**Results for point defects in crystals that contain nickel: change in volume per atom and distance to the site's neighbours**

Below are calculated values of the change in volume per atom and distance to the site's neighbours for 19 point defects in crystals that contain nickel. The method is PET-OMat-S, and the program is UPET.

| crystal | crystal structure | defect | change in volume (%) | mean distance to neighbours (Å) |
|---|---|---|---|---|
| CoNi3Si8 | Cmmm | As-doped, cell of 24 atoms | 2.0 | 2.60 |
| HfNiSi2 | Pmn2_1 | 25% Pd | 2.7 | 2.56 |
| Ni7Pt | Fm-3m | Cu-doped, cell of 32 atoms | 0.2 | 2.55 |
| CrNiTe2 | P-3m1 | 8.33% Sb | -0.5 | 2.71 |
| Fe4CoNiPt2 | Cm | 25% Ag | 0.8 | 2.69 |
| ScNi2 | cubic Laves | Ta-doped, cell of 24 atoms | -0.8 | 2.85 |
| Ti3NiO6 | R3 | Co-doped, cell of 40 atoms | -0.3 | 2.12 |
| Ni | hcp | 4.17% Cu | 0.3 | 2.50 |
| NiB | Cmcm | 12.5% Cu | 1.5 | 2.21 |
| MgNi3C | Pm-3m | 25% Li | -1.2 | 2.66 |
| Mn6Ni16Ge7 | Fm-3m | Ga-doped, cell of 29 atoms | 0.4 | 2.35 |
| Ni3Pt | R-3m | 16.7% Pd | 4.4 | 2.65 |
| NiS | NiAs type | 16.7% Au | 7.2 | 2.60 |
| Mn2Co3Ni3 | P-4m2 | 8.33% Cu | 0.5 | 2.53 |
| Fe5Ni3 | C222 | 20% Zn, +2% biaxial strain in the (001) plane | 1.4 | 2.55 |
| TiNi | P2_1/m | 12.5% Ag, −1.5% biaxial strain in the (010) plane | 2.6 | 2.72 |
| Co2NiRh | Pmm2 | 12.5% Ru | 1.8 | 2.58 |
| Al3CoNiPt | C2/m | Ir-doped, cell of 24 atoms | -0.6 | 2.73 |
| CaNi4O8 | R-3m | Co-doped, cell of 26 atoms | -1.5 | 1.90 |

In this table, the distance to the site's neighbours and the change in volume per atom show no clear relation.